Calculated mean nearest-neighbour distance and net spin moment per atom of films with (10-10) faces

The table contains 6 films with (10-10) faces. For each crystal it shows the mean nearest-neighbour distance and net spin moment per atom, calculated with PBEsol in VASP.

| crystal | crystal structure | film | mean nearest-neighbour distance (Å) | net moment per atom (μB) |
|---|---|---|---|---|
| NiCu(10-10) | R-3m | 5.7 Å | 2.4088 | 0.16 |
| Nb3MoN4(10-10) | – | 10 Å, Mo at the surface | 2.1446 | 0.17 |
| Ni(10-10) | hcp | 6.4 Å | 2.3870 | 0.67 |
| CoAg(10-10) | R-3m | 4.6 Å | 2.4120 | 0.90 |
| MnPdGe(10-10) | P-62m | 10.2 Å | 2.5342 | 1.18 |
| Mn3FeTe4(10-10) | P-3m1 | 3.5 Å | 2.6374 | 1.73 |

The largest mean nearest-neighbour distance in the table belongs to Mn3FeTe4(10-10) (2.6374 Å), and the smallest to Nb3MoN4(10-10) (2.1446 Å). The table shows a tendency for the mean nearest-neighbour distance to increase with the net spin moment per atom. Some crystals do not fit this tendency. The tendency does not hold for Nb3MoN4(10-10) and NiCu(10-10). For Nb3MoN4(10-10), the net spin moment per atom is 0.17 μB and the mean nearest-neighbour distance is 2.1446 Å. For NiCu(10-10), they are 0.16 μB and 2.4088 Å. So Nb3MoN4(10-10) has the larger net spin moment per atom but the smaller mean nearest-neighbour distance.